The table lists densities of states near the Fermi level for 11 crystals that contain niobium, calculated with PBE in SIESTA 5.4.2. All structures were relaxed with LDA before these calculations. The atomic mass column needs no calculation. Each value derives from the formula.

| crystal | structure | mean atomic mass (u) | DOS within 0.2 eV of the Fermi level (states/eV per atom) |
|---|---|---|---|
| TiNbO4 | P-4m2 | 34.1 | 0.71 |
| Ti3NbC4 | P-43m | 35.6 | 0.40 |
| Nb2S5 | I4/mmm | 49.4 | 0.44 |
| SrTaNb2O6 | Amm2 | 55.0 | 0.30 |
| Hf2Nb3N5 | P-6m2 | 70.6 | 0.34 |
| NbWB2 | Amm2 | 74.6 | 0.36 |
| TaNbCo6 | P4/mmm | 78.4 | 0.94 |
| Nb2Se5 | I4/mmm | 83.0 | 0.51 |
| NbMo5 | Cmmm | 95.4 | 0.52 |
| Hf4Nb | P-3m1 | 161.4 | 0.86 |
| NbW5 | Cmmm | 168.7 | 0.38 |

The table shows no consistent connection between mean atomic mass and density of states near the Fermi level.